**Crystals of four elements: maximum atomic spin moment, degree of spin polarisation near the Fermi level and density of states near the Fermi level**

The following table gives the maximum atomic spin moment, degree of spin polarisation near the Fermi level and density of states near the Fermi level of 9 crystals of four elements. The values are results of PBE calculations carried out in the unnamed code. Structural relaxation preceded these calculations and was done with PBEsol. The column of mean atomic mass derives from the formula alone, not from the calculations.

```
crystal     structure  max. spin moment of an atom (μB)  degree of spin polarisation (%)  mean atomic mass (u)  DOS within 0.2 eV of the Fermi level (states/eV per atom)
CoNi2PtMo4     P4/mmm                             0.895                               10                  94.4                                                        0.8
GaCo2Pt2Ge      P-6m2                             1.258                               43                 108.4                                                        0.8
CoNi2PtRu4     P4/mmm                             1.340                                6                  97.0                                                        1.3
TaV2CrC4         C2/m                             1.384                                4                  47.9                                                        0.5
Co2Pt2GePb      P-6m2                             1.485                               45                 131.3                                                        0.8
MnGaFeAs         P2_1                             1.873                               57                  63.9                                                        0.6
FeCo3Ni3Pt       Pmm2                             2.552                               66                  75.5                                                        1.0
FeCo3Ni3Pt      P-4m2                             2.686                               62                  75.5                                                        1.0
Mg2CdFeO4      P4/mmm                             2.740                               70                  35.1                                                        0.4
```

- Sorting the table by maximum atomic spin moment shows the degree of spin polarisation near the Fermi level increasing for the most part.
- The tendency fails for TaV2CrC4 relative to CoNi2PtMo4: the maximum atomic spin moment is larger for TaV2CrC4 (1.384 μB, as against 0.895 μB), whereas the degree of spin polarisation near the Fermi level is lower (4 %, as against 10 %).
- Averaged over the 4 crystals that contain iron, the maximum atomic spin moment is 2.463 μB, against 1.272 μB for the others.
- Of the crystals in the table, Mg2CdFeO4 has the largest maximum atomic spin moment, at 2.740 μB, and CoNi2PtMo4 the smallest, at 0.895 μB.